## Crystals of three elements: computed minimum direct gaps

The table lists minimum direct gaps for 16 crystals of three elements, calculated at the SCAN level with VASP 6.6.1. The geometries were relaxed with PBEsol prior to these calculations. Values of mean atomic mass come from the chemical formula rather than from the calculations.

| crystal | structure | mean atomic mass (u) | minimum direct gap (eV) |
|---|---|---|---|
| Li8SnO6 | R-3 | 18 | 4.76 |
| Ti3N2O3 | Cmc2_1 | 27 | 2.23 |
| Al2AsP | Pmn2_1 | 40 | 2.00 |
| NbNO | I4_1md | 41 | 1.80 |
| RbTcO4 | I4_1/a | 41 | 3.84 |
| MoTe2O9 | P-3m1 | 41 | 1.13 |
| MoTe3O12 | Im-3m | 42 | 0.86 |
| LaAlO3 | Imma | 43 | 4.40 |
| KMoS2 | P-1 | 50 | 1.03 |
| Zr2HfO6 | P-3m1 | 51 | 4.23 |
| ZrHfO4 | P2_1 | 56 | 4.71 |
| Sb4N3F3 | C2/m | 59 | 0.41 |
| Al3Sb2P | Cmc2_1 | 59 | 1.70 |
| ScBiO3 | P4mm | 60 | 2.60 |
| SrHfO3 | Amm2 | 63 | 4.61 |
| IrSbTe | Pca2_1 | 147 | 0.91 |

The minimum direct gaps span 0.41 eV (Sb4N3F3) to 4.76 eV (Li8SnO6). In this set, mean atomic masses and minimum direct gaps vary without any clear connection. The 3 crystals that contain hafnium have a mean minimum direct gap of 4.52 eV, the others one of 2.13 eV.